Computed minimum optical phonon frequency, maximum zone-centre phonon frequency without LO shift, volume per atom and elastic constant C12 across crystals that contain indium

For 11 crystals that contain indium, the minimum optical phonon frequency, maximum zone-centre phonon frequency without LO shift, volume per atom and elastic constant C12 were calculated with PET-OMat-S using UPET, and the table gives the results.

| crystal | min. optical phonon at Γ (cm⁻¹) | max. phonon at Γ, no LO shift (cm⁻¹) | volume per atom (Å³) | C12 (GPa) |
|---|---|---|---|---|
| InCo2Ni (I4/mmm) | 130.7 | 248.26 | 13.12 | 153.6 |
| Nb6InSn (Pm-3) | 65.5 | 185.43 | 18.97 | 135.8 |
| Nb6InTl (Pm-3) | 45.3 | 183.55 | 19.16 | 123.8 |
| Al4In2As5P (P3m1) | 25.5 | 355.84 | 20.00 | 55.0 |
| InCuSn (I4mm) | 40.2 | 114.78 | 21.34 | 39.2 |
| MgIn3Pt2 (R3m) | 48.4 | 210.05 | 22.17 | 70.7 |
| InP (wurtzite) | 53.0 | 311.99 | 26.45 | 41.4 |
| GaInSb2 (P4/mmm) | −34.0 | 145.54 | 26.72 | 64.9 |
| Ga2In2Sb3As (R3m) | 28.1 | 227.71 | 31.54 | 26.9 |
| InAuTeSe (R3m) | 25.1 | 153.64 | 32.10 | 48.4 |
| In4Sb3P (P-43m) | 37.1 | 258.28 | 33.82 | 32.7 |

InCo2Ni has the highest elastic constant C12, 153.6 GPa, while Ga2In2Sb3As has the lowest, 26.9 GPa. Where the elastic constant C12 is higher, the volume per atom is usually smaller. GaInSb2 and InCuSn run against this tendency: GaInSb2 has the higher elastic constant C12 (64.9 GPa against 39.2 GPa), yet its volume per atom is larger, 26.72 Å³ against 21.34 Å³. The comparison of MgIn3Pt2 with Al4In2As5P gives one more exception. Although MgIn3Pt2 has the higher elastic constant C12 (70.7 GPa against 55.0 GPa), its volume per atom is larger than that of Al4In2As5P (22.17 Å³ against 20.00 Å³). For the rest of the table the mean elastic constant C12 is 83.5 GPa, compared with 41.5 GPa for the 3 crystals that contain antimony. Negative entries among the phonon frequencies correspond to imaginary modes. A structure with an imaginary frequency is not stable in its present form.